For 13 crystals that contain nickel, we calculated the formation energy, elastic constant C11 and volume per atom. The calculations used SevenNet-0 and were carried out in SevenNet. The calculations did not produce the mean atomic mass. It follows from the formula of each crystal.

```
crystal     structure  formation energy (eV/atom)  mean atomic mass (u)  C11 (GPa)  volume per atom (Å³)
MnFe2Ni9        P-3m1                      -0.046                  57.9        274                  11.1
Al4Ni2IrRu       R-3m                      -0.792                  64.8        273                  12.9
NiCu2Pt          P3m1                      -0.001                  95.2        261                  12.8
Co2Ni3Pt3        P4mm                       0.053                 109.9        257                  12.8
CoNi2Pd        I4/mmm                       0.090                  70.7        233                  12.1
HfNiIrSi2       I-4m2                      -0.816                  97.1        224                  14.7
Al2NiPt        I4/mmm                      -0.827                  76.9        202                  13.4
Al6Co2Ni        P-3m1                      -0.452                  37.6        190                  14.9
CoNi2Ge6       I4/mmm                      -0.212                  68.0        129                  15.6
CoNiRuGe6        P3m1                      -0.198                  72.7        124                  16.1
NiPtGe3          P3m1                      -0.237                  94.3        123                  16.4
NiCuSn           P3m1                       0.096                  80.3        102                  17.0
In2Ni          I4/mmm                      -0.085                  96.1         91                  19.0
```

At the top of the elastic constant C11 scale sits MnFe2Ni9, with 274 GPa. At the bottom sits In2Ni, with 91 GPa. The volume per atom and the elastic constant C11 mostly pull in opposite directions. A larger volume per atom usually comes with a lower elastic constant C11. Al4Ni2IrRu and CoNi2Pd go against this tendency. Al4Ni2IrRu has the larger volume per atom, 12.9 Å³ against 12.1 Å³. Yet its elastic constant C11 is higher, 273 GPa against 233 GPa. The mean elastic constant C11 comes to 125 GPa for the 3 crystals that contain germanium. It comes to 211 GPa for all the others.